## Calculated effective hole mass and band gap of crystals that contain hydrogen

This table contains 13 crystals that contain hydrogen. Their effective hole mass and band gap were computed in Quantum ESPRESSO 7.5 with PBEsol.

```
crystal       structure  hole mass (mₑ)  band gap (eV)
SrHF       half-Heusler             5.5            4.4
Rb4HCl3          I4/mmm             2.4            3.3
K3ZnH5           I4/mcm             1.5            3.5
Li2HF              C2/m             1.4            4.8
MgH2               Pbcn             1.1            3.4
CsKNaAlH6         F-43m             1.0            2.1
KHBr2            I4/mcm             1.0            4.4
LiHS             Pmc2_1             0.9            3.3
Mg3CdH8            Cmmm             0.8            2.1
ScHF2            P4/mmm             0.7            2.9
Cs3KH4            Pm-3m             0.6            1.3
LiTeH            Pmc2_1             0.6            1.8
SrAsH               R3m             0.2            0.4
```

Where the effective hole mass is larger, the band gap is mostly larger too. This tendency is not followed by Rb4HCl3 and KHBr2. Although Rb4HCl3 has the larger effective hole mass (2.4 mₑ, compared with 1.0 mₑ for KHBr2), its band gap of 3.3 eV is smaller than the 4.4 eV of KHBr2. The 3 crystals that contain fluorine have a mean band gap of 4.0 eV. For the others, the mean is 2.6 eV.